Each row of the table is one of 7 point defects in crystals that contain selenium, with its change in volume per atom, substitution energy, distance to the site's neighbours and density of states near the Fermi level as obtained from rev-vdW-DF2 calculations in VASP.

| crystal | crystal structure | defect | change in volume (%) | substitution energy (eV) | mean distance to neighbours (Å) | DOS within 0.4 eV of the Fermi level (states/eV per atom) |
|---|---|---|---|---|---|---|
| VSnSe2S2 | P-3m1 | In-doped, cell of 24 atoms | -2.6 | 0.261 | 2.588 | 0.512 |
| GeSnSe4 | P2/m | P-doped, cell of 24 atoms | -3.7 | 1.324 | 2.541 | 0.405 |
| TaWSe4 | P-3m1 | As-doped, cell of 36 atoms | -0.1 | 1.659 | 2.584 | 0.394 |
| ZrTiTeSe3 | Pm | Al-doped, cell of 24 atoms | 0.7 | 1.608 | 2.635 | 0.302 |
| MoTeSe | Pm | Br-doped, cell of 24 atoms | 1.2 | -0.342 | 2.721 | 0.349 |
| TiSe2 | CdI2 type | As-doped, cell of 27 atoms | -0.8 | 1.419 | 2.555 | 0.352 |
| TaMoTe2Se2 | P3m1 | I-doped, cell of 24 atoms | 0.2 | -0.694 | 2.841 | 0.292 |

In this table, a larger change in volume per atom mostly goes along with a lower density of states near the Fermi level. One exception is Br-doped MoTeSe compared with I-doped TaMoTe2Se2: its change in volume per atom is larger, 1.2 % against 0.2 %, but its density of states near the Fermi level of 0.349 states/eV per atom is higher than the 0.292 states/eV per atom of I-doped TaMoTe2Se2. The largest change in volume per atom in the table belongs to Br-doped MoTeSe (1.2 %), and the smallest to P-doped GeSnSe4 (-3.7 %). If only the 3 crystals that contain tellurium are considered, the mean change in volume per atom is 0.7 %. The remaining crystals give a mean of -1.8 %. The energies listed are those of neutral defects, with atoms added or removed by exchange with the pure elements.